The following table contains defect formation energy and density of states near the Fermi level for 14 point defects in crystals that contain carbon. The values were calculated with Quantum ESPRESSO 7.5 at the PBEsol level.

```
crystal,crystal structure,defect,defect formation energy (eV),DOS within 0.4 eV of the Fermi level (states/eV per atom)
SiGe2C,P-4m2,"Si-on-C antisite, cell of 32 atoms",-1.74,0.081
Si5GeSnC5,P3m1,"Si vacancy (site 4 of 5), cell of 35 atoms",6.65,0.226
Zr3Hf3CN5,P2/m,"Hf-on-Zr antisite (next to 6 N), cell of 24 atoms",0.04,0.286
Zr3CN2,P-3m1,"N-on-C antisite, cell of 24 atoms",-2.01,0.289
Ti4CN3,P4/mmm,"Ti vacancy (next to 4 C and 2 N), cell of 31 atoms",6.16,0.309
HfMoCN,P-6,"Mo vacancy (3-fold site), cell of 35 atoms",3.94,0.319
Nb4CN3,Fmm2,"Nb vacancy (next to 2 C and 4 N), cell of 23 atoms",4.44,0.329
TiNbCN,R3m,"Ti-on-Nb antisite, cell of 28 atoms",-1.05,0.336
Ta4ZnSiC2,P-6m2,"Ta interstitial, cell of 33 atoms",0.59,0.387
Ti5Al2C3,R-3m,"Ti vacancy (site 1 of 3), cell of 39 atoms",8.04,0.398
Sr2Sc2As2C,P-6m2,"Sr vacancy, cell of 27 atoms",2.37,0.413
Nb3CN2,P-6m2,"C-on-N antisite, cell of 24 atoms",2.31,0.439
Ta3SiC4,P-43m,"Si vacancy, cell of 31 atoms",2.21,0.471
Ti3AlC,Pm-3m,"C-on-Al antisite, cell of 35 atoms",2.91,0.656
```

Of all entries, the defect formation energy is highest for the Ti vacancy in Ti5Al2C3 (8.04 eV) and lowest for the N-on-C antisite in Zr3CN2 (-2.01 eV). The values in the table give no indication of a clear link between the defect formation energy and the density of states near the Fermi level.

Only neutral defects are considered, and the energies are stated for exchange of atoms with the pure elements.